### Density and volume per atom for a set of elemental crystals

Each row of the table below is one of 17 elemental crystals. The columns give the density and volume per atom, which we calculated with PBE in VASP 6.6.1.

| crystal | density (g/cm³) | volume per atom (Å³) |
|---|---|---|
| Mg (P2_1/c) | 1.7 | 23.1 |
| Si (Ibca) | 2.5 | 18.5 |
| C (P23) | 2.7 | 7.3 |
| Si (Pmmm) | 2.8 | 16.4 |
| P (P4_2/mnm) | 2.9 | 18.1 |
| B (fcc) | 3.1 | 5.9 |
| C (P3_221) | 3.1 | 6.4 |
| Y (P-3m1) | 4.4 | 33.2 |
| Ti (Pm-3n) | 4.5 | 17.5 |
| Ge (P3_112) | 5.3 | 22.6 |
| As (Fm-3m) | 5.5 | 22.8 |
| Ge (P-4n2) | 5.9 | 20.6 |
| Zn (P-3m1) | 6.7 | 16.1 |
| Nb (R32) | 7.3 | 21.2 |
| Lu (Cmmm) | 9.4 | 30.9 |
| Ag (P1) | 10.0 | 17.8 |
| W (C2/c) | 17.6 | 17.4 |

Of all the crystals, Y had the largest volume per atom (33.2 Å³), while B had the smallest (5.9 Å³). Sorting the crystals by density did not put the volume per atom in any clear order. To get the density, we divided the mean atomic mass in u by the volume per atom in Å³ and multiplied the result by 1.6605, which gave the density in g/cm³.